**Crystals of space group I4_1/a that contain oxygen: lattice parameter c and band gap**

Here we collect 6 crystals of space group I4_1/a that contain oxygen. For each, the lattice parameter c and band gap were calculated with HSE06, using VASP 6.6.1.

```
crystal    c (Å)  band gap (eV)
BaMoO4   12.7827            5.7
SrWO4    12.0079            6.1
VInO4    11.0466            3.2
ZrGeO4   10.5526            5.8
HfSnO4   10.5051            5.0
ZrHfO4   10.3515            6.0
```

For the lattice parameter c, the two extremes are BaMoO4, at 12.7827 Å, and ZrHfO4, at 10.3515 Å. For this set of crystals, the band gap and the lattice parameter c vary without any clear link between them.